Values of density of states near the Fermi level and formation energy calculated for crystals that contain platinum

The table lists the density of states near the Fermi level and formation energy of 10 crystals that contain platinum, calculated with r2SCAN in VASP 6.6.1. The mean atomic mass requires no calculation, since the formula alone fixes it.

| crystal | structure | mean atomic mass (u) | DOS within 0.2 eV of the Fermi level (states/eV per atom) | formation energy (eV/atom) |
|---|---|---|---|---|
| Al6Ni2CuPt | P3m1 | 53.8 | 0.2 | -0.66 |
| Cu8Pt | I4/mmm | 78.2 | 0.3 | -0.07 |
| PdPtSiGe | Pmc2_1 | 100.6 | 0.2 | -0.51 |
| Sc4GaPt3 | R-3m | 104.3 | 0.5 | -1.17 |
| LaPt2Si2 | P4/nmm | 117.0 | 0.5 | -1.20 |
| Sr2AgPt | R3m | 119.5 | 0.6 | -0.49 |
| Pt2Te2SeS | Pm | 126.1 | 0.2 | -0.41 |
| LaInPt | P-62m | 149.6 | 0.7 | -1.11 |
| AlPt4 | I4/m | 161.5 | 1.0 | -0.49 |
| VPt8 | I4/mmm | 179.1 | 1.0 | -0.30 |

Ordered by mean atomic mass, the crystals fall roughly into the same order of density of states near the Fermi level. Compared with Sc4GaPt3, Pt2Te2SeS has a higher mean atomic mass (126.1 u against 104.3 u) but a lower density of states near the Fermi level (0.2 states/eV per atom against 0.5 states/eV per atom), contrary to the trend.